Here are 7 point defects in crystals that contain silicon with their distance to the site's neighbours, density of states near the Fermi level and change in volume per atom, all calculated with PBEsol in VASP.

| crystal | crystal structure | defect | mean distance to neighbours (Å) | DOS within 0.4 eV of the Fermi level (states/eV per atom) | change in volume (%) |
|---|---|---|---|---|---|
| Ti3NiSi4 | Pm | 25% Ge | 2.6149 | 0.55 | 1.7 |
| NiSi | P2_13 | 12.5% Ge | 2.4564 | 0.37 | 1.7 |
| NiPdSiGe | Pmm2 | 25% Cu | 2.6429 | 0.35 | 1.3 |
| TiTaSi2 | P-6m2 | Ga-doped, cell of 36 atoms | 2.7941 | 0.50 | 0.4 |
| PtSi | Pnma | 12.5% Al | 2.6329 | 0.22 | 0.2 |
| Si2GeC | Cm | 25% N | 2.1098 | 0.15 | 5.3 |
| Ti3PtSi4 | Pm | Sc-doped, cell of 32 atoms | 2.6515 | 0.59 | 1.0 |

The change in volume per atom ranges from 0.2 % for PtSi with 12.5% Al up to 5.3 % for Si2GeC with 25% N. Crystals with a larger change in volume per atom mostly have a smaller distance to the site's neighbours, though not without exception. Compare Sc-doped Ti3PtSi4 with PtSi with 12.5% Al. The change in volume per atom is 1.0 % for Sc-doped Ti3PtSi4 and 0.2 % for PtSi with 12.5% Al. The distance to the site's neighbours is 2.6515 Å and 2.6329 Å. So Sc-doped Ti3PtSi4 has the larger change in volume per atom and yet the larger distance to the site's neighbours.